**Results for single layers: calculated maximum atomic spin moment and band gap**

Calculations with HSE06 in VASP provided the maximum atomic spin moment and band gap of 9 single layers, which are presented in the following table. The crystal structures used in these calculations had previously been relaxed with PBE.

| crystal | max. spin moment of an atom (μB) | band gap (eV) |
|---|---|---|
| NiI2 | 1.50 | 2.438 |
| CrI2 | 3.85 | 2.382 |
| Cr2Si2Te5S | 3.41 | 1.108 |
| VTeSe | 1.38 | 0.412 |
| V2TeSe3 | 1.40 | 0.397 |
| FeTe | 2.94 | 0.000 |
| ZrTaMoSe6 | 2.08 | 0.000 |
| VSn2Se2S4 | 1.36 | 0.000 |
| Fe2SeS2 | 1.82 | 0.000 |

No consistent tendency in the band gap can be read from the maximum atomic spin moment for this set of crystals. Averaged over the 5 crystals that contain selenium, the band gap is 0.162 eV. The remaining crystals average 1.482 eV.